# Results for tellurium-doped crystals: maximum gap near the Fermi level and substitution energy

The following table lists 12 tellurium-doped crystals together with their maximum gap near the Fermi level and substitution energy, values that were obtained from r2SCAN calculations carried out in VASP 6.6.1.

```
crystal   crystal structure                      defect  max. gap near the Fermi level (eV)  substitution energy (eV)
SrTiO3               I4/mcm  Te-doped, cell of 40 atoms                                1.06                     8.820
Si3N4                  P31c  Te-doped, cell of 28 atoms                                2.43                     8.544
SiC             zinc blende  Te-doped, cell of 32 atoms                                1.60                     7.210
GaN                wurtzite  Te-doped, cell of 36 atoms                                0.84                     7.085
PbTiO3                 P4mm  Te-doped, cell of 40 atoms                                2.20                     3.925
CaCl2                  Pnnm  Te-doped, cell of 24 atoms                                3.01                     3.593
CdSiP2                I-42d  Te-doped, cell of 32 atoms                                1.44                     1.632
Cu2O                  Pn-3m  Te-doped, cell of 24 atoms                                0.43                     1.124
BeCd3S4               P-43m  Te-doped, cell of 32 atoms                                1.84                     1.004
AlGaSbAs                R3m  Te-doped, cell of 28 atoms                                0.86                     0.546
Mo3Se4                  R-3  Te-doped, cell of 28 atoms                                1.22                     0.534
Tl3SbS3                 R3m  Te-doped, cell of 28 atoms                                1.54                     0.531
```

No clear relation between the maximum gap near the Fermi level and the substitution energy emerges from these results. Of all the crystals listed, Te-doped CaCl2 shows the largest maximum gap near the Fermi level (3.01 eV), while the smallest maximum gap near the Fermi level belongs to Te-doped Cu2O (0.43 eV).

All defects are treated as neutral, with their energies given for the exchange of atoms with the pure elements.